### Calculated volume per atom and minimum direct gap for crystals that contain aluminium

This log entry collects the volume per atom and minimum direct gap of 9 crystals that contain aluminium, calculated at the PBEsol level in VASP.

| crystal | structure | volume per atom (Å³) | minimum direct gap (eV) |
|---|---|---|---|
| Al4SbAs3 | Pmm2 | 24.409 | 0.776 |
| Al2AsP | Cc | 21.646 | 1.324 |
| YAlS3 | R32 | 20.789 | 1.796 |
| Al5GaP6 | Pm | 20.415 | 1.452 |
| Al2InBP4 | Pmm2 | 18.898 | 0.528 |
| AlCuAs2P2 | C2 | 18.520 | 1.106 |
| YAlN2 | P4/mmm | 11.924 | 0.501 |
| YSc2Al2N5 | C2/m | 10.763 | 1.094 |
| TaAl2PO8 | P2 | 9.039 | 3.506 |

At the top of the range sits TaAl2PO8, with a minimum direct gap of 3.506 eV. YAlN2 is at the bottom with 0.501 eV. No clear relation between minimum direct gap and volume per atom shows up in this table. Although AlCuAs2P2 and YSc2Al2N5 hardly differ in minimum direct gap (1.106 eV versus 1.094 eV), their volume per atom values, 18.520 Å³ and 10.763 Å³, are clearly different.